**A table of mean nearest-neighbour distance, density and density of states near the Fermi level for crystals of space group P3m1**

Below are calculated values of the mean nearest-neighbour distance, density and density of states near the Fermi level for 9 crystals of space group P3m1, obtained with LDA in SIESTA.

```
crystal        mean nearest-neighbour distance (Å)  density (g/cm³)  DOS within 0.2 eV of the Fermi level (states/eV per atom)
GaGe2BiTe5                                   2.919              7.1                                                       0.38
InCu2Pd2SnBi2                                2.642             10.3                                                       0.35
RhRu                                         2.621             12.8                                                       1.02
CuAgRu                                       2.596             11.1                                                       0.91
GaIn2SbAs2                                   2.576              5.6                                                       0.07
In2Ni2Au                                     2.544             11.1                                                       0.51
TiWSe3S                                      2.491              7.1                                                       0.23
Al2CuSnS5                                    2.425              4.1                                                       0.31
GaInAsN                                      2.123              6.1                                                       0.10
```

On the whole, crystals with a higher density of states near the Fermi level also tend to have a higher density, although the trend is not without exceptions. A counterexample is Al2CuSnS5, whose density of states near the Fermi level (0.31 states/eV per atom) is higher than that of GaInAsN (0.10 states/eV per atom) but whose density (4.1 g/cm³) is lower than the value for GaInAsN (6.1 g/cm³). The 3 crystals that contain gallium have a mean density of states near the Fermi level of 0.18 states/eV per atom, compared with 0.56 states/eV per atom for the others.